## Overview of crystals that contain platinum with calculated formation energy and net spin moment per atom

The table lists the formation energy and net spin moment per atom of 7 crystals that contain platinum, calculated with PBEsol in GPAW. The mean atomic mass in the table follows from the formula and is not a calculated result.

| crystal | mean atomic mass (u) | formation energy (eV/atom) | net moment per atom (μB) |
|---|---|---|---|
| MnCo9Pt2 (P-3m1) | 81.29 | 0.028 | 1.4 |
| FeNi6Pt (Pmm2) | 75.39 | -0.046 | 0.9 |
| CoPt (CsCl type) | 127.01 | 0.127 | 1.1 |
| MnFe2Pd4Pt5 (Pmm2) | 130.64 | -0.181 | 1.1 |
| CoNiPt2 (I4/mmm) | 126.95 | -0.077 | 0.8 |
| Al8Co3NiCu3Pt (Pmm2) | 52.32 | -0.508 | 0.1 |
| FeCo6Pt (P4/mmm) | 75.57 | 0.006 | 1.6 |

Crystals with a larger net spin moment per atom mostly have a higher formation energy as well. FeCo6Pt departs from this tendency: its net spin moment per atom is larger than that of CoPt (1.6 μB against 1.1 μB), yet its formation energy is lower (0.006 eV/atom against 0.127 eV/atom). Al8Co3NiCu3Pt marks the lower end of the net spin moment per atom values with 0.1 μB, and FeCo6Pt the upper end with 1.6 μB. Averaged over the 3 crystals that contain nickel, the net spin moment per atom is 0.6 μB, compared with 1.3 μB for the rest.